### Data on crystals that contain aluminium: band gaps

Listed here are 11 crystals that contain aluminium together with their band gaps, which were computed with HSE06 using VASP. The geometries were taken from an earlier relaxation with r2SCAN. The mean atomic mass is fixed by the formula of each crystal and is therefore not a calculated quantity.

| crystal | mean atomic mass (u) | band gap (eV) |
|---|---|---|
| Sc3Al2InN6 (Cm) | 32 | 2.4 |
| BaTiAl2O6 (P4/mmm) | 34 | 1.3 |
| KAlSiO4 (P6_3) | 23 | 6.4 |
| Al3Ga5C6 (Pm) | 36 | 1.5 |
| NbAlCo2 (Heusler) | 59 | 0.0 |
| Al2GaBiAs2 (I-4m2) | 80 | 1.0 |
| ScAl4InN6 (C2/m) | 29 | 3.8 |
| AlCu2AgTe4 (I-42m) | 97 | 0.0 |
| AlGaInAs3 (Cc) | 73 | 1.5 |
| AlGa4InSb6 (Cm) | 96 | 0.7 |
| Al5BN6 (P3m1) | 19 | 5.5 |

The mean atomic mass and the band gap tend to move in opposite directions: where the mean atomic mass is higher, the band gap is mostly smaller. This is not without exceptions. Al2GaBiAs2, whose mean atomic mass of 80 u is higher than that of NbAlCo2 (59 u), has a band gap of 1.0 eV, which is larger than the 0.0 eV of NbAlCo2. Among the 3 crystals that contain nitrogen, the band gap averages 3.9 eV, whereas the others give a mean of 1.6 eV.